Band gap, formation energy and mean nearest-neighbour distance of crystals that contain scandium: calculated values

The table lists the band gap, formation energy and mean nearest-neighbour distance of 14 crystals that contain scandium, calculated with optPBE-vdW in VASP 6.6.1.

```
crystal      structure  band gap (eV)  formation energy (eV/atom)  mean nearest-neighbour distance (Å)
ScZr3S4          Pm-3m           0.00                      -1.627                                 2.63
ScMn3S4           R-3m           0.00                      -1.017                                 2.59
Sr2ScBiO6          R-3           1.86                      -2.674                                 2.20
Y3ScS4           Pm-3m           0.00                      -2.128                                 2.74
ScGe2BiTe5         R3m           0.15                      -0.437                                 2.93
ScGe2SbTe5        P3m1           0.46                      -0.415                                 2.96
ScIn2Cu3O6        C2/m           1.02                      -1.711                                 1.94
ScGe2BiSe5         R3m           0.21                      -0.676                                 2.72
LaScAu2O4         C2/m           2.41                      -2.362                                 2.09
ScInGe2Te5        P3m1           0.00                      -0.438                                 2.95
Sc3AgAs2Te2      P-4m2           0.89                      -0.805                                 2.71
Sc2InCu3O6        C2/m           1.74                      -2.142                                 1.93
Ba2ScBiO6          R-3           1.56                      -2.681                                 2.26
Sc2TeSe2           R3m           0.50                      -1.541                                 2.76
```

Of the crystals listed, ScGe2SbTe5 had the largest mean nearest-neighbour distance (2.96 Å) and Sc2InCu3O6 the smallest (1.93 Å). The data showed a general tendency for the formation energy to be higher where the mean nearest-neighbour distance was larger. The comparison of Y3ScS4 with ScMn3S4 ran counter to this: a mean nearest-neighbour distance of 2.74 Å against 2.59 Å came with a formation energy of -2.128 eV/atom against -1.017 eV/atom, so the formation energy of Y3ScS4 was lower. For Y3ScS4 and ScGe2BiSe5, the mean nearest-neighbour distance was almost equal (2.74 Å against 2.72 Å), whereas the formation energy differed clearly (-2.128 eV/atom against -0.676 eV/atom).